For 7 crystals that contain ruthenium, the table gives the mean nearest-neighbour distance and elastic constant C12 that SevenNet-0 calculations in SevenNet 0.13.0 yield. The formula alone fixes the mean atomic mass, so this column does not depend on the calculations.

| crystal | structure | mean nearest-neighbour distance (Å) | mean atomic mass (u) | C12 (GPa) |
|---|---|---|---|---|
| CoPdRu2Si2 | P-6m2 | 2.4373 | 70.61 | 270 |
| CoPtRu2Si8 | R-3m | 2.3594 | 56.74 | 150 |
| CoRuSi2 | P4/mmm | 2.4522 | 54.04 | 165 |
| Al6Co2NiRu3 | P-3m1 | 2.5269 | 53.47 | 161 |
| BaSrRu2O6 | Fm-3m | 2.1793 | 52.31 | 115 |
| CoPdRu2Si8 | R-3m | 2.3556 | 49.35 | 147 |
| CoNiRu2Si8 | R-3m | 2.3495 | 45.37 | 141 |

Crystals with a larger mean nearest-neighbour distance mostly have a higher elastic constant C12 as well. Al6Co2NiRu3 runs against this tendency: its mean nearest-neighbour distance is larger than that of CoPdRu2Si2 (2.5269 Å against 2.4373 Å), yet its elastic constant C12 is lower (161 GPa against 270 GPa). The elastic constant C12 ranges from 115 GPa for BaSrRu2O6 to 270 GPa for CoPdRu2Si2.